# Minimum direct gap, ionisation energy and electron affinity for a set of single layers

We report the minimum direct gap, ionisation energy and electron affinity of 18 single layers, calculated at the LDA level with VASP. All structures had previously been relaxed at the PBE+D3(BJ) level.

```
crystal   minimum direct gap (eV)  ionisation energy (eV)  electron affinity (eV)
ZrHfSe4                      0.32                     5.7                    5.40
P                            0.65                     5.1                    4.44
Sb2Se3                       0.77                     5.4                    4.70
TiSn2S6                      0.82                     6.5                    6.09
Hf3Se2S4                     0.86                     6.0                    5.35
BiSbSe3                      0.97                     5.9                    5.15
Bi4TeSe5                     1.15                     6.1                    5.26
PtSnSe4                      1.16                     5.6                    4.92
Bi2TeSe2                     1.19                     6.1                    5.04
ZrHf2Se6                     1.19                     5.7                    5.34
Pt2SnSe6                     1.22                     5.6                    4.70
WMoSe4                       1.53                     5.5                    3.95
PtSnS4                       1.65                     6.2                    5.14
SiGeP2                       1.69                     5.8                    4.23
GeAsSe                       1.82                     5.9                    4.06
AuBr                         1.87                     5.6                    3.69
PbO                          2.84                     5.1                    2.47
MgAl2H8                      4.57                     7.8                    3.43
```

In general, minimum direct gap falls as electron affinity rises in this set. Compared with P, ZrHf2Se6 has a larger electron affinity (5.34 eV versus 4.44 eV) and yet a larger minimum direct gap (1.19 eV versus 0.65 eV).

On average, minimum direct gap is 1.11 eV for the 11 crystals that contain selenium and 2.01 eV for the rest. We find the smallest minimum direct gap for ZrHfSe4, 0.32 eV, and the largest for MgAl2H8, 4.57 eV.